Values of electron affinity, band gap and surface energy in films that contain arsenic

Calculations with LDA, run in the unnamed plane-wave code, provide the electron affinity, band gap and surface energy of the 7 films that contain arsenic below.

| crystal | crystal structure | film | electron affinity (eV) | band gap (eV) | surface energy (J/m²) |
|---|---|---|---|---|---|
| Al2Ga2As3P(11-20) | R3m | 5.9 Å | 5.252 | 0.201 | 0.937 |
| Ga2In3As2P3(010) | Imm2 | 4.0 Å | 4.050 | 1.239 | 0.645 |
| AlGaBiAs(11-20) | R3m | 10.5 Å | 4.382 | 0.279 | 0.515 |
| GaInSbAs(11-20) | R3m | 8.5 Å | 4.191 | 0.736 | 0.456 |
| In4As3N(11-20) | R3m | 4.1 Å | 4.004 | 1.480 | 0.414 |
| Zn2AsBr(11-20) | R3m | 10.1 Å | 4.468 | 0.706 | 0.332 |
| Hg2AsI(11-20) | R3m | 4.4 Å | 3.824 | 1.981 | 0.157 |

The electron affinity ranges from 3.824 eV for Hg2AsI(11-20) to 5.252 eV for Al2Ga2As3P(11-20). The table shows a tendency for the band gap to be smaller when the electron affinity is larger. Against the trend, the band gap of Zn2AsBr(11-20) is larger than that of AlGaBiAs(11-20), 0.706 eV against 0.279 eV, although its electron affinity is larger, 4.468 eV against 4.382 eV. The mean electron affinity is 4.082 eV for the 3 crystals that contain indium and 4.481 eV for all other entries.